**Computed density, bulk modulus and maximum zone-centre phonon frequency without LO shift of crystals of space group P6_3mc**

The following table holds the density, bulk modulus and maximum zone-centre phonon frequency without LO shift of 12 crystals of space group P6_3mc. All values come from calculations with PBE in VASP.

<table>
<tr><th>crystal</th><th>density (g/cm³)</th><th>bulk modulus (GPa)</th><th>max. phonon at Γ, no LO shift (cm⁻¹)</th></tr>
<tr><td>WSiC2</td><td>8.31</td><td>219.50</td><td>760.1</td></tr>
<tr><td>MoSiC2</td><td>5.24</td><td>208.82</td><td>760.0</td></tr>
<tr><td>TiSiC2</td><td>3.51</td><td>177.79</td><td>782.0</td></tr>
<tr><td>SiPbC2</td><td>7.50</td><td>133.01</td><td>872.8</td></tr>
<tr><td>SiGe</td><td>3.81</td><td>71.90</td><td>470.1</td></tr>
<tr><td>ZnHgS2</td><td>5.85</td><td>57.56</td><td>313.9</td></tr>
<tr><td>ZnHgSe2</td><td>6.50</td><td>48.21</td><td>214.2</td></tr>
<tr><td>Zn3Te2Se</td><td>5.33</td><td>46.82</td><td>219.2</td></tr>
<tr><td>Ga2InSb3</td><td>5.32</td><td>41.03</td><td>198.8</td></tr>
<tr><td>SrIn2SbP</td><td>5.03</td><td>39.45</td><td>231.1</td></tr>
<tr><td>HgZnTe2</td><td>6.53</td><td>37.53</td><td>177.2</td></tr>
<tr><td>MgHgTe2</td><td>5.59</td><td>33.87</td><td>253.3</td></tr>
</table>

WSiC2 has the highest bulk modulus in the table (219.50 GPa), and MgHgTe2 has the lowest bulk modulus (33.87 GPa). Sorting by bulk modulus, we find that the maximum zone-centre phonon frequency without LO shift mostly rises along with it.

ZnHgSe2 departs from this tendency. Its bulk modulus is higher than that of MgHgTe2 (48.21 GPa against 33.87 GPa), but its maximum zone-centre phonon frequency without LO shift is lower (214.2 cm⁻¹ against 253.3 cm⁻¹). WSiC2 and SiPbC2 also depart from the tendency. WSiC2 has the higher bulk modulus of the two, at 219.50 GPa against 133.01 GPa, yet its maximum zone-centre phonon frequency without LO shift of 760.1 cm⁻¹ is lower than the 872.8 cm⁻¹ of SiPbC2. The mean bulk modulus is 184.78 GPa among the 4 crystals that contain carbon and 47.05 GPa among the others.

We expect PBE to overestimate volumes slightly, which makes the densities come out slightly low.